The table lists the density of states near the Fermi level and maximum atomic spin moment of 8 films that contain cerium, calculated with PBE in VASP 6.6.1.

```
crystal	crystal structure	film	DOS within 0.2 eV of the Fermi level (states/eV per atom)	max. spin moment of an atom (μB)
La3Ce2C10(110)	–	14 Å, Ce at the surface	1.10	0.8
CeFeSi(100)	P4/nmm	6.1 Å	1.38	0.3
CePtSi2(001)	Cmcm	6.4 Å	1.88	0.7
Ce2BiO2(101)	I4/mmm	7.7 Å	2.07	0.7
Ce2Al2SiGe(010)	Imm2	4.2 Å	2.34	0.9
CeCuBi(110)	half-Heusler	4.8 Å	2.54	1.0
LaCe2Te3(001)	–	10 Å, Ce at the surface	2.93	1.1
CeSi(001)	Pnma	5.9 Å	3.13	1.0
```

Compared pair by pair, the crystal whose density of states near the Fermi level is higher usually has the larger maximum atomic spin moment too. CePtSi2(001) and La3Ce2C10(110) go against this tendency. CePtSi2(001) has the higher density of states near the Fermi level (1.88 states/eV per atom against 1.10 states/eV per atom), yet its maximum atomic spin moment is smaller: 0.7 μB against 0.8 μB. The density of states near the Fermi level is highest for CeSi(001), at 3.13 states/eV per atom, and lowest for La3Ce2C10(110), at 1.10 states/eV per atom.